Results for crystals of space group F-43m that contain platinum, volume per atom and density

With r2SCAN in GPAW 26.7.0, the volume per atom and density were calculated for 10 crystals of space group F-43m that contain platinum. The results are listed in the table. The mean atomic mass was not calculated here. It is given by the chemical formula alone.

| crystal | volume per atom (Å³) | density (g/cm³) | mean atomic mass (u) |
|---|---|---|---|
| CsRbPtI6 | 42.061 | 5.154 | 130.54 |
| LiInPtSn | 18.125 | 9.976 | 108.89 |
| LiAgPtSn | 16.793 | 10.595 | 107.15 |
| LiMgPtSn | 16.779 | 8.537 | 86.26 |
| ZnPt2Sn | 16.567 | 14.390 | 143.56 |
| LiZnPtSn | 15.873 | 10.098 | 96.53 |
| Li2PtSb | 15.823 | 8.677 | 82.68 |
| TiMnAlPt | 13.701 | 9.844 | 81.22 |
| Li2GaPt | 13.692 | 8.450 | 69.67 |
| Be5Pt | 8.925 | 7.446 | 40.02 |

Crystals with a higher mean atomic mass mostly have a larger volume per atom as well. This is a tendency, not a strict rule. One exception is ZnPt2Sn compared with LiInPtSn: ZnPt2Sn has the higher mean atomic mass of the two (143.56 u against 108.89 u), yet its volume per atom is smaller (16.567 Å³ against 18.125 Å³). Of all entries, the volume per atom of CsRbPtI6 is largest (42.061 Å³). That of Be5Pt is smallest (8.925 Å³).